Distance to the site's neighbours and change in volume per atom calculated for point defects in crystals that contain germanium

The distance to the site's neighbours and change in volume per atom of 13 point defects in crystals that contain germanium are listed in the table below. All values were calculated at the PET-OMat-S level with UPET.

```
crystal    crystal structure                      defect  mean distance to neighbours (Å)  change in volume (%)
Si4Ge                   R-3m                    12.5% Ga                           2.4610                   2.1
Si6Ge5Sn                P3m1                    16.7% Al                           2.5128                   1.9
In2SiGeO7                 Cm  Sb-doped, cell of 44 atoms                           1.9192                   1.6
SiGe3                  P-6m2                    4.17% In                           2.5909                   1.5
Ge11Sn5                 Pmm2                    9.09% As                           2.6472                   1.2
Si7GeC8                 P3m1                    4.76% Ga                           2.0218                   1.0
GePb             zinc blende                    12.5% Bi                           2.8515                   1.0
GeSnO4                  Cmmm   N-doped, cell of 24 atoms                           2.0389                   0.8
Ge7C                      Cm                    3.57% Al                           2.5087                   0.1
SiGe2C                  P3m1  Mg-doped, cell of 36 atoms                           2.0478                  -0.3
LaIrGe3                 I4mm                    6.67% Si                           2.5607                  -0.7
Si2Ge3Sn                Imm2   V-doped, cell of 30 atoms                           2.4969                  -1.5
Si3Ge5Sn2                R3m                       20% C                           2.3018                 -10.2
```

For the crystals in the table, the change in volume per atom gives no clear indication of the distance to the site's neighbours.